A table of band gaps for crystals of space group P4/mmm

Consider the 12 crystals of space group P4/mmm in the table below, whose band gaps have been obtained from r2SCAN calculations run in GPAW 26.7.0. The crystal structures used here had been relaxed beforehand with another method, PBE. The mean atomic mass is fixed by the formula, so it is not among the calculated results.

```
crystal     mean atomic mass (u)  band gap (eV)
NaBiS2                      74.0          0.000
ScGa5Co                     64.6          0.000
SrCa2BiP                    81.5          0.340
FePt                       125.5          0.000
NaLiSc2Te4                  78.8          0.000
BaCaZr2O6                   45.6          3.768
TiGe2SnO6                   40.8          1.762
Ca2InAgO4                   45.9          1.672
Sr2InAgO4                   57.7          1.534
SnPb3Te4                   156.3          0.607
Ba2InAgO4                   70.2          1.613
LiGe2BiO6                   45.7          1.014
```

Broadly speaking, the crystals with a higher mean atomic mass are those with a smaller band gap, though the link is a tendency rather than a rule. A case that runs against it is SnPb3Te4, whose mean atomic mass of 156.3 u exceeds the 74.0 u of NaBiS2, while its band gap of 0.607 eV is larger than the value for NaBiS2, 0.000 eV. No steady trend in the band gap appears in the series Ca2InAgO4 1.672 eV, Sr2InAgO4 1.534 eV, Ba2InAgO4 1.613 eV, even though only one element descends its group of the periodic table. For the 6 crystals that contain oxygen, the band gap averages 1.894 eV, whereas the remaining crystals have a mean of 0.158 eV.